Table of change in volume per atom and distance to the site's neighbours for point defects in crystals that contain chlorine

This table covers 10 point defects in crystals that contain chlorine. For each crystal it gives the change in volume per atom and distance to the site's neighbours. The values come from calculations with PET-OMat-S, run in UPET.

```
crystal    crystal structure                                          defect  change in volume (%)  mean distance to neighbours (Å)
CaHCl               P6_3/mmc                      Te-doped, cell of 24 atoms                 3.652                           3.1020
ScAlCl6                  R-3                      Ge-doped, cell of 32 atoms                 2.858                           2.5214
SrClF                 P4/nmm                      Se-doped, cell of 24 atoms                 1.845                           3.3590
NaScCl4                 Pbcn                      Se-doped, cell of 24 atoms                 1.190                           2.5986
Na6BrClO2              Fm-3m                       I-doped, cell of 40 atoms                 1.135                           3.2865
CdSbS2Cl                Pnma                                          25% Se                -0.015                           2.6476
K5Br2Cl3                C2/m                                         11.1% S                -0.111                           3.1613
Sc2PCl3               P4/mmm                       S-doped, cell of 24 atoms                -0.380                           2.6652
CsCaCl3                 Cmmm  25% Y, −1.5% biaxial strain in the (110) plane                -0.545                           2.6836
KAuCl4                P2_1/c                      Pt-doped, cell of 24 atoms                -0.810                           2.2865
```

The largest distance to the site's neighbours belongs to Se-doped SrClF. The smallest distance to the site's neighbours belongs to Pt-doped KAuCl4. Knowing the change in volume per atom of a crystal here says little about its distance to the site's neighbours. Consider the 3 crystals that contain scandium. Their distance to the site's neighbours has a mean of 2.5951 Å. The other crystals have a mean distance to the site's neighbours of 2.9324 Å.